For 8 sheets that contain chlorine I ran SevenNet-0+D3(BJ) calculations in SevenNet. The table shows the resulting layer spacing and mean nearest-neighbour distance.

| crystal | form | layer spacing (Å) | mean nearest-neighbour distance (Å) |
|---|---|---|---|
| Al2PCl | 2 layers | 10.83 | 2.2363 |
| CuCl2 | 4 layers | 5.70 | 2.2770 |
| Cu2WP2Cl2 | 3 layers | 5.29 | 2.2836 |
| MgZnCl4 | 2 layers | 5.92 | 2.4688 |
| CuSbPCl | 3 layers | 7.12 | 2.4954 |
| Cd2PCl | parallel, Cd over Cd | 6.53 | 2.5409 |
| CdCl2 | 4 layers | 5.93 | 2.6601 |
| BiTeCl | 2 layers | 6.36 | 2.9887 |

I get the largest layer spacing for Al2PCl, 10.83 Å, and the smallest layer spacing for Cu2WP2Cl2, 5.29 Å. In this set, the mean nearest-neighbour distance and the layer spacing don't seem to be connected in any obvious way.